## Minimum direct gap and minimum optical phonon frequency of crystals that contain hydrogen

We calculated the minimum direct gap and minimum optical phonon frequency of 8 crystals that contain hydrogen with PBEsol, using GPAW. The results are listed below.

```
crystal	structure	minimum direct gap (eV)	min. optical phonon at Γ (cm⁻¹)
KBaH3	cubic perovskite	1.7	-487.4
NaAlH4	P4_2/nmc	3.8	-369.5
K4HF3	P4/mmm	4.2	60.2
NaHS	P2_1/m	3.1	75.2
NaAlH4	I4_1/a	4.5	123.8
LiAlH4	I4_1/a	3.6	142.7
NaH	P6_3/mmc	3.9	144.4
CaGaGeH	P3m1	0.8	146.7
```

Knowing the minimum direct gap of a crystal in this table tells little about its minimum optical phonon frequency. For the 4 entries that contain sodium, the mean minimum direct gap comes to 3.8 eV. The other entries average 2.6 eV. NaAlH4 (I4_1/a) has the largest minimum direct gap in the table, 4.5 eV, and CaGaGeH has the smallest minimum direct gap, 0.8 eV. Negative values in the phonon table mark imaginary frequencies. Such a frequency shows that the structure, as given, is not stable.